The table below listed the bulk modulus, mean nearest-neighbour distance and Young's modulus of 12 crystals that contain indium, all calculated with BEEF-vdW in VASP.

| crystal | bulk modulus (GPa) | mean nearest-neighbour distance (Å) | Young's modulus (GPa) |
|---|---|---|---|
| InCuSeS (Pm) | 54.0 | 2.423 | 57.8 |
| Y3InO (Pm-3m) | 80.8 | 2.598 | 116.4 |
| In2Rh (antifluorite) | 83.0 | 2.790 | 70.6 |
| Ba3InO (Pm-3m) | 31.4 | 3.004 | 40.0 |
| InCuSeS (Pmm2) | 54.2 | 2.436 | 57.3 |
| In2Co (P4/mmm) | 81.1 | 2.705 | 109.0 |
| CuInS2 (P-4m2) | 60.2 | 2.399 | 64.3 |
| InFeCo2 (Heusler) | 150.0 | 2.599 | 162.8 |
| InTlAg2S4 (I-4) | 43.8 | 2.552 | 35.1 |
| In2Rh (P4/mmm) | 83.5 | 2.794 | 98.3 |
| InAgS2 (I-42d) | 47.0 | 2.539 | 38.3 |
| AlGaIn2Sb4 (P-4m2) | 38.9 | 2.771 | 54.6 |

Reading down the column, we found the highest Young's modulus for InFeCo2 (162.8 GPa) and the lowest Young's modulus for InTlAg2S4 (35.1 GPa). On the whole, the bulk modulus was higher where the Young's modulus was higher. For Y3InO compared with In2Rh (antifluorite), the tendency was reversed. The Young's modulus was 116.4 GPa against 70.6 GPa, while the bulk modulus was 80.8 GPa against 83.0 GPa, so Y3InO had the higher Young's modulus and still the lower bulk modulus. Averaged over the 5 crystals that contain sulfur, the Young's modulus was 50.6 GPa. The remaining crystals averaged 93.1 GPa.